# Table of substitution energy, change in volume per atom and density of states near the Fermi level for point defects in crystals that contain indium

The following 6 point defects in crystals that contain indium were calculated with LDA in CP2K 2026.2, and the table gives their substitution energy, change in volume per atom and density of states near the Fermi level.

```json
[
  {"crystal": "In3AsPN", "crystal structure": "P3m1", "defect": "C-doped, cell of 24 atoms", "substitution energy (eV)": 2.573, "change in volume (%)": -4.0, "DOS within 0.4 eV of the Fermi level (states/eV per atom)": 0.1},
  {"crystal": "VInP2I2", "crystal structure": "P-6m2", "defect": "Se-doped, cell of 24 atoms", "substitution energy (eV)": 0.675, "change in volume (%)": -0.7, "DOS within 0.4 eV of the Fermi level (states/eV per atom)": 0.5},
  {"crystal": "GaIn2SeS3", "crystal structure": "P3m1", "defect": "Cd-doped, cell of 28 atoms", "substitution energy (eV)": -0.609, "change in volume (%)": -0.7, "DOS within 0.4 eV of the Fermi level (states/eV per atom)": 0.3},
  {"crystal": "Ga2InSb2As", "crystal structure": "P3m1", "defect": "Sn-doped, cell of 24 atoms", "substitution energy (eV)": 0.443, "change in volume (%)": -0.6, "DOS within 0.4 eV of the Fermi level (states/eV per atom)": 0.1},
  {"crystal": "GaIn2SbAs2", "crystal structure": "P3m1", "defect": "Hg-doped, cell of 24 atoms", "substitution energy (eV)": 0.663, "change in volume (%)": 0.8, "DOS within 0.4 eV of the Fermi level (states/eV per atom)": 0.1},
  {"crystal": "In2PTe", "crystal structure": "R-3m", "defect": "Cl-doped, cell of 28 atoms", "substitution energy (eV)": -1.384, "change in volume (%)": 2.1, "DOS within 0.4 eV of the Fermi level (states/eV per atom)": 0.3}
]
```

Crystals with a higher substitution energy tend to have a smaller change in volume per atom, though not in every case. A counterexample is Hg-doped GaIn2SbAs2 against Cd-doped GaIn2SeS3: its substitution energy is higher (0.663 eV against -0.609 eV), but its change in volume per atom of 0.8 % is larger than the -0.7 % of Cd-doped GaIn2SeS3. Only neutral defects are considered. Atoms are exchanged with the pure elements.